Table of energy above the bulk, maximum atomic spin moment and ionisation energy for sheets that contain manganese

Calculated values of energy above the bulk, maximum atomic spin moment and ionisation energy are given below for 11 sheets that contain manganese. All were obtained with rev-vdW-DF2 in VASP 6.6.1.

\begin{tabular}{lrrrr}
\hline
crystal & form & energy above the bulk (J/m²) & max. spin moment of an atom (μB) & ionisation energy (eV) \\
\hline
MnH2O2 & 2 layers & 0.48 & 4.494 & 2.120 \\
MnCdCl4 & single layer & 0.20 & 4.437 & 6.562 \\
MnCl2 & 3 layers & 0.21 & 4.436 & 6.411 \\
MnNi2Cl6 & 2 layers & 0.24 & 4.412 & 6.274 \\
MnZnBr4 & 2 layers & 0.23 & 4.387 & 6.085 \\
MnI2 & 2 layers & 0.23 & 4.340 & 5.504 \\
MnNiP2S6 & single layer & 0.30 & 4.247 & 5.373 \\
MnSnP2S6 & 2 layers & 0.27 & 4.207 & 5.614 \\
TiMnI6 & 2 layers & 0.25 & 4.203 & 5.666 \\
MnBi2Te4 & single layer & 0.33 & 4.162 & 4.913 \\
MnPtS4 & single layer & 0.37 & 2.906 & 6.280 \\
\hline
\end{tabular}

On the whole, the energy above the bulk is lower where the ionisation energy is higher, although the tendency is not strict. One departure from this is found for MnPtS4 compared with MnI2. The ionisation energy is higher for MnPtS4 (6.280 eV against 5.504 eV), but the energy above the bulk is higher (0.37 J/m² against 0.23 J/m²). MnNi2Cl6 and MnPtS4 have nearly the same ionisation energy (6.274 eV and 6.280 eV) but clearly different values of the energy above the bulk (0.24 J/m² and 0.37 J/m²). The highest ionisation energy in the table is found for MnCdCl4 (6.562 eV), the lowest for MnH2O2 (2.120 eV). A mean ionisation energy of 6.416 eV is obtained for the 3 crystals that contain chlorine, compared with 5.194 eV for the rest.